## Point defects in crystals that contain titanium and their calculated maximum shift of a host atom and density of states near the Fermi level

All maximum shift of a host atom and density of states near the Fermi level values for the 11 point defects in crystals that contain titanium below were calculated in VASP 6.6.1 at the PBEsol level.

```
crystal,crystal structure,defect,max. shift of a host atom (Å),DOS within 0.4 eV of the Fermi level (states/eV per atom)
TiIr2WO8,Cmm2,"O vacancy (site 2 of 4), cell of 23 atoms",0.63,0.172
Ti3MoSi4,Pm,"Ti-on-Mo antisite, cell of 32 atoms",0.03,0.539
TiWO4,P-42_1m,"W vacancy, cell of 23 atoms",0.32,0.225
TiTaNbC3,Pm,"C vacancy (site 3 of 6), cell of 23 atoms",0.08,0.335
TiNbMoSi6,P2,"Mo vacancy, cell of 35 atoms",0.14,0.327
TiAl6Mo,C2/m,"Al vacancy (next to 8 Al, 2 Mo and 2 Ti), cell of 23 atoms",0.10,0.407
ZrTi2,P6/mmm,"Ti vacancy, cell of 35 atoms",0.08,1.189
Ti4C3N,Pm-3m,"O interstitial, cell of 33 atoms",0.21,0.251
Ti2NO,R-3m,"B interstitial, cell of 29 atoms",1.45,0.399
ZrHfTiN3,P2/m,"Ti vacancy (site 1 of 2), cell of 23 atoms",0.10,0.301
HfTiSi4,Amm2,"Si vacancy (site 2 of 4), cell of 29 atoms",0.26,0.286
```

At one end of the range stands the Ti vacancy in ZrTi2, whose density of states near the Fermi level of 1.189 states/eV per atom is the highest in the table, and at the other end the O vacancy in TiIr2WO8, with 0.172 states/eV per atom. The maximum shift of a host atom and the density of states near the Fermi level tend to move in opposite directions: where the maximum shift of a host atom is larger, the density of states near the Fermi level is mostly lower. The B interstitial in Ti2NO and the O interstitial in Ti4C3N go against this: the B interstitial in Ti2NO has the larger maximum shift of a host atom of the two (1.45 Å against 0.21 Å), yet its density of states near the Fermi level is higher (0.399 states/eV per atom against 0.251 states/eV per atom).